### A table of crystals of space group Imm2 with their transverse speed of sound, density and longitudinal speed of sound

In this exercise we examine 14 crystals of space group Imm2. The table reports their transverse speed of sound, density and longitudinal speed of sound, each calculated with MACE-MPA-0 as implemented in MACE.

| crystal | transverse speed of sound (km/s) | density (g/cm³) | longitudinal speed of sound (km/s) |
|---|---|---|---|
| HfTaWC3 | 3.7 | 14.20 | 6.59 |
| YTaW2Mo2 | 2.2 | 12.43 | 4.70 |
| Co3Tc | 3.3 | 9.77 | 6.23 |
| HfTiNbN3 | 3.1 | 9.24 | 6.45 |
| Fe2CoNi2 | 3.0 | 8.43 | 5.71 |
| ZrTiNbN3 | 3.6 | 6.90 | 7.49 |
| In3SbN2 | 1.9 | 6.64 | 4.07 |
| Ge3Sn4Pb3 | 1.2 | 6.50 | 2.63 |
| Zr3Sn3N8 | 3.0 | 6.39 | 5.93 |
| Ti3MoN2 | 3.9 | 5.90 | 7.12 |
| MgZn2Hg2S5 | 2.0 | 5.10 | 4.10 |
| Co2Ni2RuSi10 | 3.0 | 5.04 | 6.88 |
| TiNiS2 | 2.8 | 4.77 | 5.47 |
| Mn2CdSe2S | 1.7 | 4.33 | 3.74 |

In most cases, the crystals whose longitudinal speed of sound is higher are also those whose transverse speed of sound is higher. Consider, as a counterexample, Co2Ni2RuSi10 and Co3Tc. The longitudinal speed of sound is 6.88 km/s for Co2Ni2RuSi10 and 6.23 km/s for Co3Tc, whereas the transverse speed of sound is 3.0 km/s and 3.3 km/s, so the transverse speed of sound of Co2Ni2RuSi10 is lower despite its higher longitudinal speed of sound. The transverse speed of sound is highest for Ti3MoN2, which reaches 3.9 km/s, and lowest for Ge3Sn4Pb3, which has 1.2 km/s. If we separate the 4 crystals that contain titanium from the rest, we find a mean transverse speed of sound of 3.4 km/s for them and of 2.5 km/s for the others.